### Volume per atom, density and net spin moment per atom in crystals of space group P6_3mc

Calculations with PBEsol in the unnamed plane-wave code give the volume per atom, density and net spin moment per atom shown here. The set holds 8 crystals of space group P6_3mc. Mean atomic mass needs no calculation. The formula alone gives it.

```
crystal  mean atomic mass (u)  volume per atom (Å³)  density (g/cm³)  net moment per atom (μB)
K6MnO4                   32.1                 18.52            2.881                     0.454
MnAg6O4                  69.7                 14.63            7.903                     0.168
Ti3VO8                   26.9                 10.91            4.090                     0.083
Rb6MnO4                  57.4                 21.56            4.423                     0.450
Na6MnO4                  23.4                 13.50            2.872                     0.454
Li6MnO4                  14.6                  9.27            2.615                     0.455
MnInCu4                  70.7                 13.38            8.769                     0.697
CaFeSO                   36.0                 16.36            3.654                     0.991
```

Compare the two ends. CaFeSO shows the largest net spin moment per atom, 0.991 μB. Ti3VO8 shows the smallest net spin moment per atom, 0.083 μB. Compare net spin moment per atom with density. No clear pattern emerges in this table.